# Calculated maximum gap near the Fermi level and maximum atomic spin moment of point defects in crystals that contain magnesium

We calculated maximum gap near the Fermi level and maximum atomic spin moment for 12 point defects in crystals that contain magnesium with r2SCAN+rVV10. VASP 6.6.1 was used for all runs. The results are listed below. The geometries used here come from a prior PBEsol relaxation.

```
crystal	crystal structure	defect	max. gap near the Fermi level (eV)	max. spin moment of an atom (μB)
Mg2Zn3O5	R3m	11.1% Mn	0.6	4.40
Mg6ZnCdO8	P4/mmm	As-doped, cell of 32 atoms	1.3	0.28
Mg4TeSe3	Cm	8.33% Sb, −1.5% biaxial strain in the (001) plane	1.4	0.28
MgGeN2	Pna2_1	C-doped, cell of 32 atoms	1.8	0.37
Mg2Ti3O8	P6_3mc	Bi-doped, cell of 26 atoms	1.8	0.19
MgGa2O4	Imma	Ga vacancy (4-fold site), cell of 27 atoms	2.1	0.60
MgZnSiO4	Imma	Cu-doped, cell of 28 atoms	2.4	0.68
MgO	rock salt	Sb-doped, cell of 32 atoms	3.2	0.24
MgSnO3	R-3	In-doped, cell of 40 atoms	3.2	0.11
Mg2SiGeN4	P2_1	Ga-doped, cell of 32 atoms	3.6	0.17
Mg2SiO4	spinel	Ga-doped, cell of 28 atoms	5.1	0.15
Mg2SiGeO6	R3	Mg-on-Ge antisite, cell of 40 atoms	5.2	0.17
```

Mg2Zn3O5 with 11.1% Mn has the largest maximum atomic spin moment in the table, at 4.40 μB. In-doped MgSnO3 has the smallest, at 0.11 μB. In most cases, the crystal with the larger maximum atomic spin moment has the smaller maximum gap near the Fermi level.

Cu-doped MgZnSiO4 and As-doped Mg6ZnCdO8 go against this tendency. Cu-doped MgZnSiO4 has the larger maximum atomic spin moment of the two (0.68 μB against 0.28 μB). Yet its maximum gap near the Fermi level is larger: 2.4 eV against 1.3 eV. Another case is the Ga vacancy in MgGa2O4 compared with Mg4TeSe3 with 8.33% Sb. The Ga vacancy in MgGa2O4 has the larger maximum atomic spin moment of the two, 0.60 μB, while Mg4TeSe3 with 8.33% Sb has 0.28 μB. However, the maximum gap near the Fermi level of the Ga vacancy in MgGa2O4 is 2.1 eV, which is larger than the value for Mg4TeSe3 with 8.33% Sb, 1.4 eV. Of the crystals listed, 3 contain zinc. Their mean maximum atomic spin moment is 1.79 μB, against 0.25 μB for the others.